On the density and volume per atom of crystals of space group Amm2 that contain oxygen

Calculations with PET-MAD-S 1.6+D3(BJ) in UPET gave the density and volume per atom listed here for 8 crystals of space group Amm2 that contain oxygen. Unlike the other columns, the mean atomic mass was fixed by the formula alone.

\begin{tabular}{lrrr}
\hline
crystal & mean atomic mass (u) & density (g/cm³) & volume per atom (Å³) \\
\hline
SrTiO3 & 37 & 5.2 & 11.81 \\
MgSn3O4 & 56 & 5.3 & 17.48 \\
SiPbO3 & 57 & 7.5 & 12.58 \\
BaTiO3 & 47 & 6.0 & 12.83 \\
KHf2AsO6 & 57 & 6.8 & 13.78 \\
MgZn3O4 & 36 & 5.1 & 11.68 \\
Ba3ZrTi2O9 & 50 & 6.0 & 13.61 \\
Zr3HfO8 & 48 & 7.2 & 11.15 \\
\hline
\end{tabular}

As a tendency, crystals with a higher mean atomic mass also showed a higher density. One exception was MgSn3O4: its mean atomic mass was higher than that of Zr3HfO8 (56 u against 48 u), yet its density was lower (5.3 g/cm³ against 7.2 g/cm³). MgSn3O4 was less dense than Zr3HfO8 although its atoms were heavier, because they took up more room (17.48 Å³ per atom against 11.15 Å³). Of all entries, the density was highest for SiPbO3 (7.5 g/cm³) and lowest for MgZn3O4 (5.1 g/cm³).